What follows is a table of 6 crystals that contain nitrogen. The Debye temperature, volume per atom, longitudinal speed of sound and shear modulus given for each were calculated in VASP 6.6.1 with PBEsol.

```
crystal    structure  elastic Debye temperature (K)  volume per atom (Å³)  longitudinal speed of sound (km/s)  shear modulus (GPa)
NbMoN2          Imm2                          756.4                10.261                                 8.6               217.06
Ta2MoN3          R32                          611.2                10.413                                 7.0               216.44
ScAlGa2N4         Pm                          595.5                11.819                                 7.7                78.00
TiZnN2         I-42d                          501.9                11.825                                 7.1                57.91
LuY2N3         P-3m1                          569.9                13.850                                 6.8               136.95
ZrPbN2          R-3m                          438.6                14.501                                 5.6                97.92
```

On the whole, the volume per atom is smaller where the Debye temperature is higher. This is a tendency, not a strict law. Exceptions exist, and LuY2N3 and TiZnN2 provide one. Although LuY2N3 has the higher Debye temperature of the two, 569.9 K against 501.9 K, its volume per atom of 13.850 Å³ is larger than that of TiZnN2, 11.825 Å³.